This screening covers 11 crystals of space group Imm2. For each crystal, the band gap, volume per atom, effective electron mass and refractive index were computed at the r2SCAN level using the unnamed code.

\begin{tabular}{lrrrr}
\hline
crystal & band gap (eV) & volume per atom (Å³) & electron mass (mₑ) & long-wavelength refractive index \\
\hline
Ca3MgSe4 & 2.596 & 30.02 & 0.294 & 2.061 \\
Na5LiC6 & 3.755 & 16.69 & 0.793 & 1.608 \\
MgZn4S3O2 & 1.342 & 16.30 & 0.215 & 2.219 \\
NaLi2C3 & 3.740 & 14.44 & 0.772 & 1.666 \\
BaSrHf2O6 & 4.485 & 14.15 & 0.604 & 2.052 \\
LuYIn2O6 & 2.662 & 13.22 & 0.379 & 2.047 \\
Mg2Zn2CdO5 & 1.328 & 12.61 & 0.276 & 1.984 \\
LuYSc2O6 & 4.018 & 12.39 & 0.631 & 2.085 \\
Mg2Zn2SiSnO8 & 2.624 & 10.51 & 0.307 & 1.905 \\
YScAl2O6 & 4.363 & 9.81 & 1.458 & 2.012 \\
ZnSiO3 & 3.257 & 8.70 & 0.364 & 1.937 \\
\hline
\end{tabular}

Of all crystals listed, YScAl2O6 has the largest effective electron mass (1.458 mₑ). MgZn4S3O2 has the smallest effective electron mass (0.215 mₑ). There is a tendency for effective electron mass and band gap to move in the same direction. Crystals with a larger effective electron mass mostly show a larger band gap. Compare Na5LiC6 with BaSrHf2O6. The effective electron mass is 0.793 mₑ for Na5LiC6 and 0.604 mₑ for BaSrHf2O6. The band gap, however, is 3.755 eV for Na5LiC6 and 4.485 eV for BaSrHf2O6, so that of Na5LiC6 is smaller.